## Worked example: the elastic constant C12, elastic constant C44, volume per atom and elastic constant C11 of crystals of two elements

The table below lists the elastic constant C12, elastic constant C44, volume per atom and elastic constant C11 of 7 crystals of two elements. All values were calculated with PET-OMAD-S in UPET.

```
crystal    structure  C12 (GPa)  C44 (GPa)  volume per atom (Å³)  C11 (GPa)
YNi2     cubic Laves       94.3         62                  14.7        177
NiS              R3m       82.4         59                  13.2        233
CuSe2           Pa-3       65.5         29                  18.4         99
Al3Co         P4/mmm       65.1         15                  13.8        239
Mg3P      Cu3Au type       43.6         20                  18.7         44
HgAs2         I4_122       31.4         28                  25.4         43
CO2            I-42d      -28.1        172                   7.6        315
```

The volume per atom ranges from 7.6 Å³ for CO2 to 25.4 Å³ for HgAs2. There is a general tendency for the volume per atom to be smaller where the elastic constant C11 is higher. The tendency does not hold for every pair. Compare Al3Co and NiS: Al3Co has the higher elastic constant C11 (239 GPa against 233 GPa), while its volume per atom is larger (13.8 Å³ against 13.2 Å³).